# Crystals of space group P4mm that contain iodine: calculated mean nearest-neighbour distance, density and lattice parameter c

The following table reports calculated mean nearest-neighbour distance, density and lattice parameter c for 6 crystals of space group P4mm that contain iodine, obtained with LDA in CP2K 2026.2. Unlike the other columns, the mean atomic mass does not result from the calculations and is obtained from the formula alone. With LDA, volumes typically come out slightly smaller than measured, so that densities are slightly overestimated.

| crystal | mean nearest-neighbour distance (Å) | density (g/cm³) | c (Å) | mean atomic mass (u) |
|---|---|---|---|---|
| CaZrI2O2 | 2.490 | 5.4 | 8.985 | 69.5 |
| AlInPI | 2.739 | 4.8 | 8.196 | 74.9 |
| CaSnI2F2 | 2.657 | 5.3 | 8.787 | 75.1 |
| ScInPI | 2.799 | 4.6 | 8.687 | 79.4 |
| CuSbI2F2 | 2.421 | 6.1 | 8.522 | 79.5 |
| GaInPI | 2.759 | 5.5 | 7.981 | 85.6 |

Of all entries, the lattice parameter c is largest for CaZrI2O2, at 8.985 Å, and smallest for GaInPI, at 7.981 Å. For the majority of entries, a crystal whose lattice parameter c is larger than that of another has a lower mean atomic mass.

This trend is not without exceptions. ScInPI has a larger lattice parameter c than AlInPI (8.687 Å against 8.196 Å), yet its mean atomic mass is higher (79.4 u against 74.9 u). The 3 crystals that contain indium have a mean lattice parameter c of 8.288 Å, compared with 8.765 Å for the remaining crystals.